This page collects the bulk modulus, minimum optical phonon frequency and volume per atom of 9 crystals of space group Cm, as calculated with MACE-MPA-0 in MACE 0.3.16.

| crystal | bulk modulus (GPa) | min. optical phonon at Γ (cm⁻¹) | volume per atom (Å³) |
|---|---|---|---|
| Ta2Nb4C3 | 249.6 | 114.8 | 13.969 |
| AlGa2In3P6 | 76.7 | 63.0 | 23.701 |
| TaNbN | 276.9 | 107.5 | 13.687 |
| MnZnCd2S4 | 54.2 | 48.7 | 23.605 |
| Sn5Sb | 47.0 | 28.6 | 28.468 |
| Al2Cd3SnO8 | 141.4 | 64.8 | 12.736 |
| TaNb3As2P2 | 196.7 | 108.6 | 16.463 |
| FeCoPd2 | 158.4 | 94.1 | 13.804 |
| In2Ni3Au2 | 90.5 | 54.9 | 17.059 |

In this set, Sn5Sb has the lowest minimum optical phonon frequency, at 28.6 cm⁻¹, and Ta2Nb4C3 the highest minimum optical phonon frequency, at 114.8 cm⁻¹. A higher bulk modulus tends to go with a higher minimum optical phonon frequency, although not in every case. One exception is TaNbN against Ta2Nb4C3: TaNbN has the higher bulk modulus (276.9 GPa against 249.6 GPa), yet its minimum optical phonon frequency is lower, at 107.5 cm⁻¹ compared with 114.8 cm⁻¹.